### Survey of volume per atom and density across crystals of space group P4/nmm that contain phosphorus

The volume per atom and density tabulated here were calculated for 9 crystals of space group P4/nmm that contain phosphorus. The calculations used MACE-MPA-0 and were run in MACE. Mean atomic masses are included for reference. They are fixed by the composition and do not come from the calculations.

\begin{tabular}{lrrr}
\hline
crystal & volume per atom (Å³) & density (g/cm³) & mean atomic mass (u) \\
\hline
CeIr2P2 & 16.707 & 11.66 & 117.3 \\
HfPtSiP & 16.166 & 11.11 & 108.2 \\
TiPtSiP & 14.963 & 8.38 & 75.5 \\
ZrCoP2 & 14.211 & 6.20 & 53.0 \\
LaCoPS & 18.258 & 5.93 & 65.2 \\
SrSnP & 28.860 & 4.55 & 79.1 \\
CsMnP & 30.608 & 3.96 & 72.9 \\
LiSnP & 22.645 & 3.83 & 52.2 \\
KMnP & 25.742 & 2.69 & 41.7 \\
\hline
\end{tabular}

The largest volume per atom in the table belongs to CsMnP (30.608 Å³). The smallest volume per atom belongs to ZrCoP2 (14.211 Å³). Taken as a whole, the table suggests that a lower density usually accompanies a larger volume per atom. One departure from the trend involves CeIr2P2 and ZrCoP2. The volume per atom is 16.707 Å³ for CeIr2P2 and 14.211 Å³ for ZrCoP2, whereas the density is 11.66 g/cm³ and 6.20 g/cm³ respectively, so the density of CeIr2P2 is higher despite its larger volume per atom. Despite occupying more volume per atom, CeIr2P2 is denser than ZrCoP2, since its average atomic mass of 117.3 u exceeds the 53.0 u of ZrCoP2 by enough to outweigh the difference in volume. The comparison of SrSnP with LiSnP gives a further counter-example. The volume per atom of SrSnP is larger (28.860 Å³ versus 22.645 Å³), yet its density is higher, at 4.55 g/cm³ as opposed to 3.83 g/cm³. The denser crystal is SrSnP, even though its volume per atom is larger than that of LiSnP. This is because its atoms are heavier on average (79.1 u, compared with 52.2 u).